Films with (0001) faces and their mean nearest-neighbour distance, net spin moment per atom, density of states near the Fermi level and work function

The mean nearest-neighbour distance, net spin moment per atom, density of states near the Fermi level and work function given here for 6 films with (0001) faces are calculated values, obtained with PBE in VASP.

```
crystal,crystal structure,film,mean nearest-neighbour distance (Å),net moment per atom (μB),DOS within 0.2 eV of the Fermi level (states/eV per atom),work function (eV)
Co3W(0001),P6_3/mmc,4.1 Å,2.390,0.5,1.142,4.982
FeCo2(0001),–,"12 Å, Co at the surface",2.480,1.9,1.257,4.888
Ni(0001),hcp,16.3 Å,2.476,0.6,2.086,5.082
V2O3(0001),R-3c,4.8 Å,1.835,0.8,0.651,3.232
Co(0001),P6_3/mmc,10.1 Å,2.437,1.6,0.974,4.925
Mg3Ni2O5(0001),–,"11 Å, Ni at the surface",2.034,0.4,0.374,4.813
```

Crystals with a higher density of states near the Fermi level tend to have a larger mean nearest-neighbour distance as well. One departure is seen for Co3W(0001), whose density of states near the Fermi level of 1.142 states/eV per atom is higher than the 0.974 states/eV per atom of Co(0001), while its mean nearest-neighbour distance of 2.390 Å is smaller than the 2.437 Å of Co(0001). Among the crystals listed, FeCo2(0001) has the largest mean nearest-neighbour distance, at 2.480 Å, and V2O3(0001) the smallest, at 1.835 Å.